# Table of defect formation energy, maximum shift of a host atom and outward shift of the neighbours for calcium vacancies

This table covers 8 calcium vacancies. Their defect formation energy, maximum shift of a host atom and outward shift of the neighbours were calculated with r2SCAN using the unnamed code.

```
crystal,crystal structure,defect,defect formation energy (eV),max. shift of a host atom (Å),mean outward shift of neighbours (Å)
Ca3SiO5,R3m,"Ca vacancy (site 1 of 3), cell of 26 atoms",8.2,0.536,0.247
SrCaF4,P4/mmm,"Ca vacancy, cell of 47 atoms",15.1,0.233,0.219
Ca2CuBr2O2,–,"Ca vacancy, sheet, cell of 27 atoms",6.6,0.222,0.180
Ca2Si,Pnma,"Ca vacancy (3-fold site), cell of 23 atoms",2.9,0.271,0.169
CaAg,CsCl type,"Ca vacancy, cell of 31 atoms",1.8,0.172,0.153
Ca2Al7Cu,P4mm,"Ca vacancy (next to 12 Al and 4 Cu), cell of 39 atoms",3.1,0.119,-0.023
BaCaAu2Sb2,P-3m1,"Ca vacancy, cell of 23 atoms",3.5,0.115,-0.025
Ca2Al3As3,P4mm,"Ca vacancy (next to 8 Al and 4 As), cell of 31 atoms",1.4,0.350,-0.183
```

The outward shift of the neighbours and the defect formation energy mostly rise together in this table. Against the trend, the Ca vacancy in Ca2Si combines a larger outward shift of the neighbours than the Ca vacancy in BaCaAu2Sb2 (0.169 Å versus -0.025 Å) with a lower defect formation energy (2.9 eV versus 3.5 eV). The Ca vacancy in Ca3SiO5 shows the largest outward shift of the neighbours in the table (0.247 Å), while the Ca vacancy in Ca2Al3As3 shows the smallest (-0.183 Å).

Each defect is neutral, and its energy assumes that atoms are exchanged with the pure elements.